Here you find calculated band gaps for 12 crystals that contain lanthanum. The method is PBEsol, and the program is GPAW. The structures used here come from an earlier relaxation with PBE, which is another method. No calculation is needed for the mean atomic mass. The formula gives it.

| crystal | structure | band gap (eV) | mean atomic mass (u) |
|---|---|---|---|
| LaLuF6 | P2/m | 6.34 | 53.48 |
| La2ScAlO6 | P-6m2 | 3.17 | 44.58 |
| LaAuO2 | R-3m | 2.55 | 91.97 |
| La2Al8Ru | P4/mmm | 0.00 | 54.07 |
| La2YAl3O9 | Cmmm | 3.16 | 39.44 |
| LaPd5 | P6/mmm | 0.00 | 111.83 |
| LaPt2B2C | I4/mmm | 0.00 | 93.78 |
| LaIn3 | Cu3Au type | 0.00 | 120.84 |
| LaAl2BiO6 | P4/mmm | 2.81 | 49.78 |
| LaLuAl2O6 | R32 | 4.86 | 46.38 |
| LaScTaNbO8 | I-4 | 3.55 | 48.81 |
| LaCoO3 | cubic perovskite | 0.00 | 49.17 |

As a rule, a larger band gap comes with a lower mean atomic mass. There may be exceptions. Compare LaLuF6 (band gap 6.34 eV, mean atomic mass 53.48 u) with La2YAl3O9 (band gap 3.16 eV, mean atomic mass 39.44 u). LaLuF6 has the larger band gap, yet the higher mean atomic mass.